In this exercise we work with 16 crystals that contain germanium, whose volume per atom, minimum direct gap and formation energy were computed at the r2SCAN level in the unnamed plane-wave code.

| crystal | structure | volume per atom (Å³) | minimum direct gap (eV) | formation energy (eV/atom) |
|---|---|---|---|---|
| Si3GeSn | R3m | 23.370 | 0.22 | 0.1162 |
| SiGe2Sn | Pmn2_1 | 24.724 | 0.39 | 0.0524 |
| SiGe15 | P3m1 | 22.617 | 0.15 | 0.0197 |
| ZnGeSb2 | I-42d | 28.463 | 0.15 | -0.0518 |
| Si7GeC8 | R3m | 10.526 | 3.19 | -0.2639 |
| ZrSi2Ge3N8 | Pm | 12.431 | 2.82 | -0.6879 |
| Hf4PdPt3Ge4 | P-43m | 19.183 | 1.01 | -0.9962 |
| Ge2CO6 | C222 | 13.003 | 4.26 | -1.3486 |
| Ge2Sn3O10 | Cmmm | 10.931 | 1.82 | -1.8124 |
| Li2GeO3 | Cmc2_1 | 10.556 | 4.58 | -2.1289 |
| SiGeO4 | P-3m1 | 18.689 | 4.74 | -2.2761 |
| BaSrGe2O6 | P4/mmm | 11.504 | 0.90 | -2.3712 |
| GeF3 | Fm-3m | 16.318 | 4.89 | -2.3971 |
| Mg2SiGeO6 | C2/m | 8.609 | 4.58 | -2.5074 |
| Ba2SiGeO6 | Fm-3m | 11.427 | 0.82 | -2.5221 |
| NbAlSiGeO8 | I-4m2 | 10.134 | 4.17 | -2.5664 |

As a rule, though not without exceptions, a larger volume per atom goes together with a higher formation energy in this table. Against the tendency, GeF3 combines a larger volume per atom than Si7GeC8 (16.318 Å³ against 10.526 Å³) with a formation energy that is lower (-2.3971 eV/atom against -0.2639 eV/atom). Among the crystals, 8 contain oxygen. Their mean formation energy is -2.1916 eV/atom, while that of the others is -0.5261 eV/atom.